Formation energy and mean nearest-neighbour distance of crystals of space group I-42m

The table lists the formation energy and mean nearest-neighbour distance of 11 crystals of space group I-42m, calculated with PET-OMat-S in UPET.

```
crystal      formation energy (eV/atom)  mean nearest-neighbour distance (Å)
CdCu2SnTe4                       −0.227                                2.667
GaCu2AgSe4                       −0.276                                2.437
Al2Ga2P3N                        −0.514                                2.140
CoCu2GeSe4                       −0.204                                2.411
CdCu2SnS4                        −0.422                                2.373
Al2GaInSb4                       −0.129                                2.716
Zn2GaCuSe4                       −0.587                                2.452
CdCu2SnSe4                       −0.370                                2.495
Cr3P                             −0.334                                2.292
FeCu2SnS4                        −0.337                                2.319
AlGaIn10N12                      −0.100                                2.123
```

Of all entries, AlGaIn10N12 reaches the highest formation energy (−0.100 eV/atom), while Zn2GaCuSe4 stays at the lowest (−0.587 eV/atom). Knowing the mean nearest-neighbour distance tells us little about the formation energy here.